Using VASP 6.6.1 and PBEsol, we determined the effective hole mass, formation energy and band gap of 18 crystals that contain tellurium. The table summarizes these results.

| crystal | hole mass (mₑ) | formation energy (eV/atom) | band gap (eV) |
|---|---|---|---|
| ZrTeO4 (Cmmm) | 2.607 | -2.1919 | 1.16 |
| Sr3TeO6 (R-3) | 1.957 | -2.4359 | 3.26 |
| Mg5TeSe2S2 (Cm) | 0.746 | -1.2225 | 1.70 |
| Mg6Te3Se2S (Pm) | 0.671 | -1.0286 | 1.85 |
| BaCuTeF (P4/nmm) | 0.474 | -1.9547 | 0.86 |
| Li2AlGaTe2Se2 (P1) | 0.442 | -0.7854 | 2.00 |
| Mg8Te3Se4S (R-3m) | 0.314 | -1.0762 | 0.61 |
| MgZnCd2TeS3 (Pm) | 0.312 | -0.7527 | 1.12 |
| ScBiTeO2 (I4mm) | 0.303 | -1.8774 | 0.63 |
| MgBeCd2Te4 (P3m1) | 0.297 | -0.4091 | 1.22 |
| MgZn5Te3Se3 (P3m1) | 0.282 | -0.5530 | 0.59 |
| Mg2Cd6Te3Se4S (Cm) | 0.270 | -0.6150 | 0.69 |
| CaLuScTe2Se2 (P2/m) | 0.251 | -1.5816 | 0.44 |
| Sc2Ge2Te3Se2 (Cm) | 0.223 | -0.7847 | 0.43 |
| Zn6Te5Se (Cm) | 0.187 | -0.4355 | 1.05 |
| Zn5HgTe5S (Cm) | 0.171 | -0.3677 | 0.46 |
| Mg2ZnHg2Te5 (Cm) | 0.171 | -0.4525 | 0.67 |
| Cd3TeSeS (Cc) | 0.148 | -0.5039 | 0.44 |

The effective hole mass tended to fall as the formation energy rose. Against this tendency, the formation energy of MgZnCd2TeS3 (-0.7527 eV/atom) exceeded that of CaLuScTe2Se2 (-1.5816 eV/atom), while the effective hole mass of MgZnCd2TeS3, at 0.312 mₑ, was larger than that of CaLuScTe2Se2, at 0.251 mₑ.